## Tabulated lattice parameter a and lattice parameter b for crystals of space group Imm2 that contain chlorine

Here we turn to 7 crystals of space group Imm2 that contain chlorine. Their lattice parameter a and lattice parameter b, as listed in the table, come from calculations with PBEsol performed in GPAW 26.7.0.

```
crystal       a (Å)   b (Å)
CsRbSnI5Cl     8.10  8.1404
CsRbPdBr5Cl    7.28  7.3319
CsRbIn2BrCl5   7.60  7.7447
K2OsBr2Cl4     7.02  9.7385
CsRbGa2BrCl5   7.28  7.3155
CsRbPdBrCl5    7.15  7.2169
CsRbAl2BrCl5   7.25  7.3189
```

- Of the crystals listed, K2OsBr2Cl4 has the largest lattice parameter b, at 9.7385 Å, and CsRbPdBrCl5 the smallest, at 7.2169 Å.
- In this set, knowing the lattice parameter b of a crystal says little about its lattice parameter a.
- The series CsRbAl2BrCl5 7.3189 Å, CsRbGa2BrCl5 7.3155 Å, CsRbIn2BrCl5 7.7447 Å descends one group of the periodic table, yet the lattice parameter b neither rises nor falls steadily along it.